We calculated the net spin moment per atom and mean nearest-neighbour distance of 17 crystals that contain platinum with SCAN in VASP 6.6.1, and the table collects the results.

```
crystal         structure  net moment per atom (μB)  mean nearest-neighbour distance (Å)
FePt3          Cu3Au type                      1.16                                 2.72
Mn2NiPtSb2          P-62m                      1.35                                 2.62
V2NiPtSi2             R3m                      0.33                                 2.35
Ni2Cu3PtIr3          P31m                      0.27                                 2.55
Ni3Pt          Cu3Au type                      0.70                                 2.54
VPt3           Cu3Au type                      0.38                                 2.73
Co2NiPtSi2Ge2        Pmm2                      0.13                                 2.36
Co2Ni9Pt           P4/mmm                      0.91                                 2.45
Fe2Ni9Pt           P4/mmm                      1.08                                 2.46
CoPt            CsCl type                      1.21                                 2.60
NiPt               P4/mmm                      0.64                                 2.60
FePt               P4/mmm                      1.75                                 2.66
MnFeNi9Pt            P4mm                      1.13                                 2.48
CoPt                 R-3m                      1.10                                 2.62
NiPt3          Cu3Au type                      0.00                                 2.69
Fe2CoNi4Pt           Pmmm                      1.41                                 2.48
Fe2Ni6Pd3Pt          Pmm2                      1.01                                 2.53
```

Knowing the mean nearest-neighbour distance of a crystal in this table says little about its net spin moment per atom.